# Crystals that contain aluminium: band gap, effective hole mass and effective electron mass

In this section we look at 11 crystals that contain aluminium, whose band gap, effective hole mass and effective electron mass were calculated with PBE+D3(BJ) in GPAW and are given in the table below. We should add that the mean atomic mass does not come from the calculations, since it is fixed by the chemical formula alone.

| crystal | structure | band gap (eV) | hole mass (mₑ) | electron mass (mₑ) | mean atomic mass (u) |
|---|---|---|---|---|---|
| AlHO2 | Pmn2_1 | 5.9 | 1.1 | 0.39 | 15.0 |
| AlInO3 | P6_3/mmc | 2.3 | 1.5 | 0.27 | 38.0 |
| AlBN2 | P-3m1 | 2.1 | 2.5 | 0.83 | 16.5 |
| MgAl2C2 | P-3m1 | 1.7 | 0.6 | 0.36 | 20.5 |
| MgAlSe2I | P2/m | 1.1 | 0.7 | 0.17 | 67.2 |
| Al2Ga9InSe12 | P31m | 1.0 | 0.3 | 0.12 | 72.7 |
| AlPSe4 | I222 | 1.0 | 1.2 | 0.63 | 62.3 |
| Al4Te2SeS | P3 | 0.9 | 0.3 | 0.55 | 59.3 |
| AlGa3In4Se4S4 | Pm | 0.8 | 0.3 | 0.14 | 71.2 |
| AlGa4In3Se8 | P3m1 | 0.6 | 0.2 | 0.10 | 80.1 |
| AlGaSe3 | Pmn2_1 | 0.6 | 0.9 | 0.18 | 66.7 |

The table suggests that the effective electron mass generally runs against the mean atomic mass: crystals whose mean atomic mass is higher mostly have an effective electron mass that is smaller. AlPSe4 is one case that doesn't fit. Its mean atomic mass of 62.3 u is higher than the 20.5 u of MgAl2C2. Its effective electron mass of 0.63 mₑ is larger than the 0.36 mₑ of MgAl2C2. Averaging over the 4 crystals that contain gallium, we obtain an effective electron mass of 0.14 mₑ, whereas the rest of the table gives 0.46 mₑ.